### The minimum direct gaps of crystals of space group Pm-3m

For 9 crystals of space group Pm-3m, the minimum direct gaps were calculated with HSE06@PBE using GPAW, and the results are collected in the table below. The calculations were performed on crystal structures that had first been relaxed with PBE. The mean atomic mass requires no calculation. It is obtained from the formula of each crystal.

```
crystal	mean atomic mass (u)	minimum direct gap (eV)
CsRb3ICl3	77.82	5.38
Ca3BiN	68.64	1.32
K8Te3Se	64.55	2.79
Ca3AsN	41.83	1.80
Li4Br3Cl	37.87	6.33
Mg3ZnS4	33.32	1.21
Ca3PN	33.04	1.93
Ca3ZnO4	31.20	2.59
Na3ClO	24.08	3.56
```

Of the crystals in the table, Li4Br3Cl has the largest minimum direct gap (6.33 eV) and Mg3ZnS4 the smallest (1.21 eV). The minimum direct gap does not appear to follow the mean atomic mass in any consistent way across this set of crystals. The 3 crystals that contain chlorine have a mean minimum direct gap of 5.09 eV, against 1.94 eV for the remaining crystals.